For 9 crystals of space group P4/mmm, the Drude plasma energy, lattice parameter a and density were calculated with the unnamed code at the r2SCAN level and are given in the table. Values of the mean atomic mass follow from the composition and were not obtained from the calculations.

| crystal | Drude plasma energy (eV) | a (Å) | density (g/cm³) | mean atomic mass (u) |
|---|---|---|---|---|
| Al3RhIr2 | 4.3 | 2.9877 | 11.8 | 95 |
| Al3Ni2Rh | 5.8 | 2.9043 | 6.8 | 50 |
| Al3Cu2Rh | 5.9 | 2.9907 | 6.6 | 52 |
| AuPd | 6.4 | 3.2045 | 15.5 | 152 |
| Al3RhRu2 | 6.5 | 2.9764 | 8.1 | 64 |
| TaPt | 6.6 | 2.8030 | 19.4 | 188 |
| TaAu | 6.9 | 2.8851 | 18.1 | 189 |
| TaRh | 7.5 | 2.8566 | 15.1 | 142 |
| TaIr | 7.6 | 2.8714 | 19.6 | 187 |

The Drude plasma energy is highest for TaIr (7.6 eV) and lowest for Al3RhIr2 (4.3 eV). Crystals with a higher density mostly also have a higher Drude plasma energy. This does not hold for Al3RhIr2 and Al3Cu2Rh: Al3RhIr2 has the higher density of the two, 11.8 g/cm³ compared with 6.6 g/cm³, while its Drude plasma energy of 4.3 eV is lower than the 5.9 eV of Al3Cu2Rh. The mean Drude plasma energy is 5.6 eV for the 4 crystals that contain aluminium and 7.0 eV for all other crystals in the table.